**Calculated mean nearest-neighbour distance, density and density of states near the Fermi level of crystals that contain iron**

We report calculated mean nearest-neighbour distance, density and density of states near the Fermi level for 8 crystals that contain iron. Calculations used PBE in Quantum ESPRESSO.

| crystal | mean nearest-neighbour distance (Å) | density (g/cm³) | DOS within 0.2 eV of the Fermi level (states/eV per atom) |
|---|---|---|---|
| MnFeCo5Pt (Pmmm) | 2.49 | 10.4 | 1.138 |
| FeCo7 (Fmmm) | 2.48 | 8.8 | 1.055 |
| FeCo2NiB2 (Cm) | 2.12 | 8.0 | 1.036 |
| ZrFePdSi2 (I-4m2) | 2.46 | 6.9 | 0.547 |
| BaFe2As2 (I4/mmm) | 2.54 | 6.7 | 0.665 |
| SrFe2As2 (I4/mmm) | 2.51 | 6.3 | 0.637 |
| CaFe2As2 (I4/mmm) | 2.48 | 6.0 | 0.514 |
| LiFeAs (P4/nmm) | 2.46 | 5.2 | 0.599 |

A higher density of states near the Fermi level is mostly accompanied by a higher density. Compared with ZrFePdSi2, SrFe2As2 has a higher density of states near the Fermi level (0.637 states/eV per atom against 0.547 states/eV per atom), while its density is lower (6.3 g/cm³ against 6.9 g/cm³). The density of states near the Fermi level increases steadily in the series CaFe2As2 0.514 states/eV per atom, SrFe2As2 0.637 states/eV per atom, BaFe2As2 0.665 states/eV per atom. The 3 crystals that contain cobalt have a mean density of states near the Fermi level of 1.076 states/eV per atom, against 0.592 states/eV per atom for the remainder. The density of states near the Fermi level ranges from 0.514 states/eV per atom for CaFe2As2 to 1.138 states/eV per atom for MnFeCo5Pt.